Elastic constant C13 and bulk modulus of crystals that contain sulfur

Calculations with Stillinger-Weber in LAMMPS yielded the elastic constant C13 and bulk modulus of 16 crystals that contain sulfur, which are listed below.

| crystal | C13 (GPa) | bulk modulus (GPa) |
|---|---|---|
| ZnHg3Se2S2 (P3m1) | 45 | 65.1 |
| CdZnS2 (P-4m2) | 51 | 73.6 |
| Hg4Te2SeS (P-42m) | 41 | 49.0 |
| Zn8Se3S5 (P3m1) | 62 | 84.8 |
| Cd5TeSe2S2 (I-4m2) | 37 | 53.1 |
| Zn4Cd4Te5S3 (P3m1) | 41 | 59.9 |
| Cd2Hg5S7 (R3m) | 44 | 66.3 |
| Hg8Se3S5 (P3m1) | 44 | 61.6 |
| Zn2Cd4TeS5 (P3m1) | 42 | 73.1 |
| Zn3CdTe2SeS (P3m1) | 46 | 73.8 |
| CdHg4S5 (P3m1) | 46 | 67.0 |
| Cd2HgS3 (P3m1) | 37 | 63.5 |
| Cd3HgTe2SeS (P3m1) | 31 | 47.7 |
| ZnCd4Te3S2 (R3m) | 31 | 49.1 |
| Cd4TeSeS2 (P-4m2) | 38 | 53.1 |
| Cd2Hg2TeS3 (P3m1) | 38 | 58.3 |

Those 9 crystals that contain tellurium show a mean elastic constant C13 of 38 GPa, whereas the others show 47 GPa. Crystals with a higher bulk modulus tend to have a higher elastic constant C13 as well. Not all crystals follow this pattern. The bulk modulus is higher for Cd2HgS3 (63.5 GPa) than for Hg4Te2SeS (49.0 GPa), whereas the elastic constant C13 of Cd2HgS3 (37 GPa) is lower than that of Hg4Te2SeS (41 GPa).